**Calculated band gaps of crystals of space group C2/c**

I run LDA calculations in GPAW for 12 crystals of space group C2/c, and the table shows the resulting band gaps. I relaxed the crystal structures beforehand with PBEsol, a different method from the one behind these values. No calculation goes into the mean atomic mass. The formula fixes it.

\begin{tabular}{lrr}
\hline
crystal & mean atomic mass (u) & band gap (eV) \\
\hline
NaVO3 & 24 & 3.1 \\
NaTiAgO3 & 38 & 0.9 \\
Li2TiO3 & 18 & 2.4 \\
MoP4 & 44 & 0.0 \\
RbNaTiO3 & 34 & 3.5 \\
Hf2CrN3 & 75 & 0.0 \\
LiSbO2 & 40 & 0.5 \\
BiSbO4 & 66 & 2.7 \\
AlInSe2 & 75 & 0.0 \\
Co4B3 & 38 & 0.0 \\
ZnCdSi2O6 & 33 & 2.6 \\
Li2ZrO3 & 26 & 3.8 \\
\hline
\end{tabular}

As a rule, though not a strict one, a crystal with a higher mean atomic mass has a smaller band gap. Compare RbNaTiO3 with Li2TiO3. The mean atomic mass is 34 u for RbNaTiO3 and 18 u for Li2TiO3. The band gap is 3.5 eV and 2.4 eV. So RbNaTiO3 has the higher mean atomic mass and yet the larger band gap.

One more counterexample involves Co4B3 and BiSbO4. For Co4B3 the mean atomic mass is 38 u, and for BiSbO4 it is 66 u, so BiSbO4 has the higher mean atomic mass, but the band gap of BiSbO4 (2.7 eV) is larger than that of Co4B3 (0.0 eV). Of the crystals in the table, 8 contain oxygen. Their mean band gap is 2.4 eV, against 0.0 eV for the others. With LDA, calculated band gaps are usually below the measured ones. Whether all of these crystals can be made is not something these calculations show, and some exist only on paper.